Density of states near the Fermi level and maximum atomic spin moment across films with (100) faces

We calculate the density of states near the Fermi level and maximum atomic spin moment of 16 films with (100) faces with PBE, using VASP 6.6.1, and collect the results below.

```
crystal          crystal structure                     film  DOS within 0.2 eV of the Fermi level (states/eV per atom)  max. spin moment of an atom (μB)
TiNbO4(100)                  I-4m2                    7.8 Å                                                      0.225                              0.00
MnCrB8(100)                   C2/m                    5.4 Å                                                      0.458                              1.19
TiTaO4(100)                  I-4m2                    3.9 Å                                                      0.473                              0.33
NaLiFe2As2(100)                  –   8 Å, Na at the surface                                                      0.529                              1.94
CaTiBePb2(100)              P4/nmm                    4.5 Å                                                      0.630                              1.20
Mn2AlAs(100)                  P2_1                   14.1 Å                                                      0.696                              2.93
MnP(100)                      Pnma                    5.2 Å                                                      0.734                              2.66
Co2Cu4Ag(100)                 C2/m                    5.3 Å                                                      0.750                              1.80
FeCo(100)                     Cmmm                    9.9 Å                                                      1.033                              2.96
Co2Pt5Mo3(100)                   –  11 Å, Co at the surface                                                      1.088                              1.83
Fe2CoNi(100)                  Imm2                    3.7 Å                                                      1.135                              2.97
Fe2Ru(100)                    Fmmm                    7.2 Å                                                      1.362                              2.81
Co4Ir(100)                    C2/m                   10.9 Å                                                      1.376                              1.87
Ni2Au(100)                    C2/m                    6.5 Å                                                      1.481                              0.72
NiPd(100)                     C2/m                   13.0 Å                                                      1.627                              0.88
NiPt(100)                     C2/m                    4.4 Å                                                      1.821                              0.88
```

In this set the maximum atomic spin moment does not follow the density of states near the Fermi level in any clear way. Crystals that contain titanium, 3 in all, average 0.51 μB in maximum atomic spin moment, against 1.96 μB for the remainder. The maximum atomic spin moment ranges from 0.00 μB for TiNbO4(100) up to 2.97 μB for Fe2CoNi(100).